Results for crystals that contain oxygen: band gap, volume per atom, effective electron mass and density

Runs with r2SCAN in GPAW give the band gap, volume per atom, effective electron mass and density of 7 crystals that contain oxygen shown below.

| crystal | structure | band gap (eV) | volume per atom (Å³) | electron mass (mₑ) | density (g/cm³) |
|---|---|---|---|---|---|
| CaTiO3 | Pnma | 2.836 | 11.2 | 0.76 | 4.0 |
| Ti2SiGeO8 | Imm2 | 1.929 | 9.5 | 1.36 | 4.7 |
| BaSrZr2O6 | P4/mmm | 3.801 | 14.5 | 0.51 | 5.8 |
| ScInO3 | P3m1 | 2.805 | 11.8 | 0.37 | 5.9 |
| SiSn3O8 | Immm | 2.297 | 10.9 | 0.26 | 6.5 |
| LaLuYAlO6 | R3 | 4.574 | 13.4 | 0.64 | 6.5 |
| Ta2O5 | Cm | 3.580 | 12.8 | 2.34 | 8.2 |

A larger volume per atom mostly goes with a larger band gap. Not every pair follows the rule. The volume per atom of BaSrZr2O6 is larger than that of LaLuYAlO6, 14.5 Å³ against 13.4 Å³, yet its band gap, 3.801 eV, is smaller than that of LaLuYAlO6, 4.574 eV.